This entry lists 6 crystals of space group P4/mmm together with their bulk modulus and mean nearest-neighbour distance, which I obtained from HSE06 calculations in the unnamed code.

```
crystal   bulk modulus (GPa)  mean nearest-neighbour distance (Å)
AlInSe2                 63.5                                2.818
InNi2Au                156.9                                2.688
Pd4SiGe                159.2                                2.467
NbAl5Ni4               168.7                                2.513
Al3Ni2Ru               185.5                                2.502
FeSi2                  214.4                                2.334
```

The mean nearest-neighbour distance ranges from 2.334 Å for FeSi2 to 2.818 Å for AlInSe2. On the whole, the bulk modulus is lower where the mean nearest-neighbour distance is larger. Compare NbAl5Ni4 with Pd4SiGe: the first has the larger mean nearest-neighbour distance (2.513 Å against 2.467 Å) and still the higher bulk modulus (168.7 GPa against 159.2 GPa).